Table of refractive indices at 589 nm, crystals that contain sulfur

Calculated values (PBEsol, GPAW) of the refractive indices at 589 nm are tabulated for 11 crystals that contain sulfur. The mean atomic mass requires no calculation beyond the formula.

| crystal | structure | refractive index at 589 nm | mean atomic mass (u) |
|---|---|---|---|
| NaHS | Pmc2_1 | 1.79 | 19 |
| KHS | Pmc2_1 | 1.67 | 24 |
| Na2AlBS4 | I-4 | 2.41 | 27 |
| CuBS2 | I-42d | 3.38 | 35 |
| NaAlAgBS4 | I-4 | 2.71 | 37 |
| CuBSeS | I2_12_12_1 | 3.66 | 46 |
| Ba3P2S8 | P-3m1 | 2.75 | 56 |
| Al2TeSeS | Cc | 2.96 | 59 |
| ScAg2SbS4 | P2/m | 4.30 | 64 |
| CaAu2SiS4 | I222 | 3.19 | 74 |
| ScAg2BiS4 | P2/m | 4.81 | 75 |

Refractive index at 589 nm: maximum for ScAg2BiS4 (4.81), minimum for KHS (1.67). As a rule, the mean atomic mass rises with the refractive index at 589 nm in this table. An exception is CuBS2: its refractive index at 589 nm is higher than that of Ba3P2S8 (3.38 against 2.75), yet its mean atomic mass is lower (35 u against 56 u). A mean refractive index at 589 nm of 3.94 is found for the 3 crystals that contain silver, against 2.73 for the rest. Calculations like these leave open whether all of the crystals can be made, and some of them exist only on paper.